The values in this table were calculated, not taken from elsewhere: volume per atom, band gap and density for 8 crystals that contain sodium, from PW91 runs in ABINIT 10.8.3.

```
crystal           volume per atom (Å³)  band gap (eV)  density (g/cm³)
NaLi3H4 (Pm-3m)                   9.93            3.5              1.0
NaH (rock salt)                  14.30            3.8              1.4
Na3SI (R3m)                      30.32            2.5              2.5
Na3LiH4 (Pm-3m)                  12.96            3.6              1.3
Na3SI (Pm-3m)                    30.31            2.5              2.5
Na6BiP (R-3m)                    25.44            0.0              3.1
NaLiH2 (P4/mmm)                  11.52            3.8              1.2
NaCuCl2 (P4/mmm)                 19.52            0.3              3.3
```

The density and the band gap tended to move in opposite directions: where the density was higher, the band gap was mostly smaller. This did not hold for NaH compared with NaLi3H4. With a higher density of 1.4 g/cm³ against 1.0 g/cm³, NaH still had a larger band gap, 3.8 eV against 3.5 eV.

The band gaps here were from PW91, which usually underestimates them compared with measurement.